# Point defects in crystals that contain germanium and their calculated maximum gap near the Fermi level and defect formation energy

The table lists the maximum gap near the Fermi level and defect formation energy of 14 point defects in crystals that contain germanium. All values were calculated with PBEsol in VASP.

<table>
<tr><th>crystal</th><th>crystal structure</th><th>defect</th><th>max. gap near the Fermi level (eV)</th><th>defect formation energy (eV)</th></tr>
<tr><td>Y2SiGeO7</td><td>Cm</td><td>Ge-on-Si antisite, cell of 55 atoms</td><td>4.346</td><td>3.44</td></tr>
<tr><td>Si3Ge4Sn</td><td>Pmm2</td><td>Sn-on-Ge antisite (next to 4 Si), cell of 32 atoms</td><td>0.253</td><td>0.27</td></tr>
<tr><td>Si2Ge3SnN8</td><td>R3m</td><td>N vacancy (next to 2 Ge and 2 Si), cell of 27 atoms</td><td>0.356</td><td>3.56</td></tr>
<tr><td>SiGeSnN4</td><td>Pm</td><td>Si-on-Sn antisite (site 1 of 2), cell of 28 atoms</td><td>1.838</td><td>-3.98</td></tr>
<tr><td>SiGe</td><td>zinc blende</td><td>F interstitial, cell of 33 atoms</td><td>0.264</td><td>-1.45</td></tr>
<tr><td>CrGeTe3</td><td>–</td><td>Te-on-Cr antisite, sheet, cell of 30 atoms</td><td>0.398</td><td>1.08</td></tr>
<tr><td>Si7Ge3</td><td>R3m</td><td>Ge-on-Si antisite (site 2 of 7), cell of 40 atoms</td><td>0.276</td><td>-0.04</td></tr>
<tr><td>Si3Ge3N8</td><td>Pm</td><td>Ge-on-Si antisite (site 1 of 3), cell of 28 atoms</td><td>3.232</td><td>2.37</td></tr>
<tr><td>Si2GeN4</td><td>P2_1/m</td><td>Si-on-Ge antisite, cell of 28 atoms</td><td>3.666</td><td>-2.42</td></tr>
<tr><td>GeO2</td><td>Pnnm</td><td>O vacancy, −1% biaxial strain in the (100) plane, cell of 23 atoms</td><td>1.471</td><td>1.98</td></tr>
<tr><td>GeSiC2</td><td>R3m</td><td>Ge-on-C antisite (next to 1 Ge and 3 Si), cell of 28 atoms</td><td>1.150</td><td>3.01</td></tr>
<tr><td>SiGeO4</td><td>Cmmm</td><td>Ge-on-Si antisite, cell of 48 atoms</td><td>2.980</td><td>3.13</td></tr>
<tr><td>Ge3N4</td><td>P6_3/m</td><td>O interstitial, cell of 29 atoms</td><td>1.754</td><td>0.94</td></tr>
<tr><td>Zr2HfGeO8</td><td>Pm</td><td>Li interstitial, cell of 25 atoms</td><td>3.541</td><td>-0.45</td></tr>
</table>

Sorting these crystals by defect formation energy gives no clear pattern in the maximum gap near the Fermi level. We consider neutral defects only. Each energy assumes that atoms are exchanged with the pure elements.